Table of Poisson's ratio and lattice parameter a for crystals with the rock-salt structure

Calculations with PBEsol in Quantum ESPRESSO 7.5 gave the Poisson's ratio and lattice parameter a of the 14 crystals with the rock-salt structure listed here.

\begin{tabular}{lrr}
\hline
crystal & Poisson's ratio & a (Å) \\
\hline
SrSe & 0.24 & 6.1954 \\
ScBi & 0.28 & 5.9365 \\
ZnTe & 0.34 & 5.6507 \\
AgI & 0.36 & 5.9842 \\
LiI & 0.23 & 5.9020 \\
CrN & 0.30 & 4.0540 \\
GeS & 0.20 & 5.3353 \\
SnN & 0.35 & 4.8364 \\
SnO & 0.40 & 5.0340 \\
YS & 0.30 & 5.4573 \\
LaN & 0.27 & 5.2465 \\
KH & 0.20 & 5.5761 \\
ZrP & 0.26 & 5.2328 \\
MgO & 0.19 & 4.2164 \\
\hline
\end{tabular}

The Poisson's ratio of a crystal here gave no useful indication of its lattice parameter a.